In this exercise we examine 15 films with (11-20) faces. The table reports their density of states near the Fermi level and work function, each calculated with LDA as implemented in VASP 6.6.1. It should be mentioned that the crystal structures had been relaxed with PBEsol before these values were calculated.

<table>
<tr><th>crystal</th><th>crystal structure</th><th>film</th><th>DOS within 0.2 eV of the Fermi level (states/eV per atom)</th><th>work function (eV)</th></tr>
<tr><td>SnGeSiC(11-20)</td><td>P3m1</td><td>5.6 Å</td><td>0.356</td><td>5.17</td></tr>
<tr><td>CoNi(11-20)</td><td>WC type</td><td>6.1 Å</td><td>1.492</td><td>4.86</td></tr>
<tr><td>MoP(11-20)</td><td>WC type</td><td>8.0 Å</td><td>0.942</td><td>4.77</td></tr>
<tr><td>Cr2SbTe(11-20)</td><td>P-6m2</td><td>4.0 Å</td><td>0.674</td><td>4.76</td></tr>
<tr><td>WN(11-20)</td><td>WC type</td><td>8.5 Å</td><td>0.545</td><td>4.76</td></tr>
<tr><td>Si7Pb(11-20)</td><td>R3m</td><td>9.9 Å</td><td>0.273</td><td>4.68</td></tr>
<tr><td>MoN(11-20)</td><td>WC type</td><td>5.7 Å</td><td>0.485</td><td>4.66</td></tr>
<tr><td>Al2PN(11-20)</td><td>R-3m</td><td>6.3 Å</td><td>0.146</td><td>4.61</td></tr>
<tr><td>MoC(11-20)</td><td>–</td><td>7 Å, C at the surface</td><td>0.461</td><td>4.56</td></tr>
<tr><td>RuMo(11-20)</td><td>WC type</td><td>8.2 Å</td><td>0.986</td><td>4.48</td></tr>
<tr><td>MnBi(11-20)</td><td>NiAs type</td><td>8.4 Å</td><td>0.729</td><td>4.43</td></tr>
<tr><td>Ta2C(11-20)</td><td>CdI2 type</td><td>7.7 Å</td><td>0.643</td><td>3.90</td></tr>
<tr><td>TiS(11-20)</td><td>WC type</td><td>11.3 Å</td><td>0.864</td><td>3.90</td></tr>
<tr><td>Li2Si(11-20)</td><td>R-3m</td><td>8.6 Å</td><td>0.210</td><td>3.42</td></tr>
<tr><td>Ti2C(11-20)</td><td>R-3m</td><td>6.1 Å</td><td>1.266</td><td>3.37</td></tr>
</table>

The work function is largest for SnGeSiC(11-20), which reaches 5.17 eV, and smallest for Ti2C(11-20), which has 3.37 eV. For these crystals, knowing the work function tells us little about the density of states near the Fermi level. With work functions of 3.42 eV and 3.37 eV, Li2Si(11-20) and Ti2C(11-20) are almost alike in this respect, yet the density of states near the Fermi level is 0.210 states/eV per atom for the one and 1.266 states/eV per atom for the other.